We calculated the longitudinal speed of sound and density of 8 crystals of space group F-43m. The method was CHGNet 0.3.0, and the program was the chgnet package. The mean atomic mass is not a calculated result. It follows directly from the chemical formula.

| crystal | longitudinal speed of sound (km/s) | mean atomic mass (u) | density (g/cm³) |
|---|---|---|---|
| NaLaTaAlO6 | 6.48 | 46.58 | 6.57 |
| ZnCdCo4O8 | 5.05 | 38.68 | 6.15 |
| PtTeS | 2.40 | 118.25 | 7.89 |
| CoCuRh4O8 | 4.80 | 47.29 | 6.86 |
| Be5Pt | 5.41 | 40.02 | 7.45 |
| TiZn4SiO8 | 6.69 | 33.25 | 5.19 |
| CdCo4HgO8 | 3.69 | 48.34 | 7.29 |
| CsRbSiF6 | 2.52 | 40.05 | 3.48 |

There is an inverse tendency between longitudinal speed of sound and mean atomic mass. Crystals with a higher longitudinal speed of sound mostly show a lower mean atomic mass. The trend does not hold for NaLaTaAlO6 and ZnCdCo4O8. NaLaTaAlO6 has a higher longitudinal speed of sound than ZnCdCo4O8 (6.48 km/s and 5.05 km/s). Its mean atomic mass of 46.58 u is still higher than the 38.68 u of ZnCdCo4O8.

Another exception is found for CoCuRh4O8 and CsRbSiF6. The longitudinal speed of sound of CoCuRh4O8 is higher, at 4.80 km/s compared with 2.52 km/s for CsRbSiF6. Yet the mean atomic mass of CoCuRh4O8 is higher, at 47.29 u compared with 40.05 u. Of all crystals listed, TiZn4SiO8 has the highest longitudinal speed of sound (6.69 km/s). PtTeS has the lowest longitudinal speed of sound (2.40 km/s). Of the crystals listed, 5 contain oxygen. These have a mean longitudinal speed of sound of 5.34 km/s, compared with 3.44 km/s for the remainder. The calculations do not establish that each crystal can be made. Some of the crystals exist only on paper.